### Change in volume per atom, density of states near the Fermi level and substitution energy for a set of zinc-doped crystals

For 12 zinc-doped crystals, the change in volume per atom, density of states near the Fermi level and substitution energy were calculated with PBEsol, using GPAW, and are given in the following table.

| crystal | crystal structure | defect | change in volume (%) | DOS within 0.4 eV of the Fermi level (states/eV per atom) | substitution energy (eV) |
|---|---|---|---|---|---|
| AlGaBiAs | R3m | Zn-doped, cell of 28 atoms | -0.77 | 0.1 | 0.14 |
| CoSi2 | fluorite | Zn-doped, cell of 24 atoms | 0.98 | 0.4 | 1.38 |
| Cu3SbSe4 | I-42m | Zn-doped, cell of 32 atoms | 1.06 | 0.4 | -0.62 |
| TiNb3Al2C2 | P3m1 | Zn-doped, cell of 32 atoms | -0.01 | 0.4 | 0.68 |
| NbAl12 | Im-3 | Zn-doped, cell of 26 atoms | -0.34 | 0.5 | 0.36 |
| NbAlRu2 | Heusler | Zn-doped, cell of 32 atoms | -0.07 | 0.3 | 1.37 |
| TaNbGa6 | P4/mmm | Zn-doped, cell of 32 atoms | -0.25 | 0.2 | -0.06 |
| CdSnAs2 | R-3m | Zn-doped, cell of 28 atoms | -1.22 | 0.5 | 0.12 |
| AlMoB | Cmcm | Zn-doped, cell of 30 atoms | -0.22 | 0.2 | 0.36 |
| GaIn2Te2Se | P3m1 | Zn-doped, cell of 24 atoms | -1.00 | 0.4 | 0.05 |
| TiNbAl6 | P4/mmm | Zn-doped, cell of 32 atoms | -0.06 | 0.4 | 0.46 |
| LiBeCuIr | F-43m | Zn-doped, cell of 32 atoms | 0.65 | 0.2 | -0.29 |

Of all crystals listed, Zn-doped CoSi2 has the highest substitution energy (1.38 eV) and Zn-doped Cu3SbSe4 the lowest (-0.62 eV). The substitution energy gives no reliable indication of the density of states near the Fermi level in this set. All defects considered are neutral. Their energies are given for exchange of atoms with the pure elements.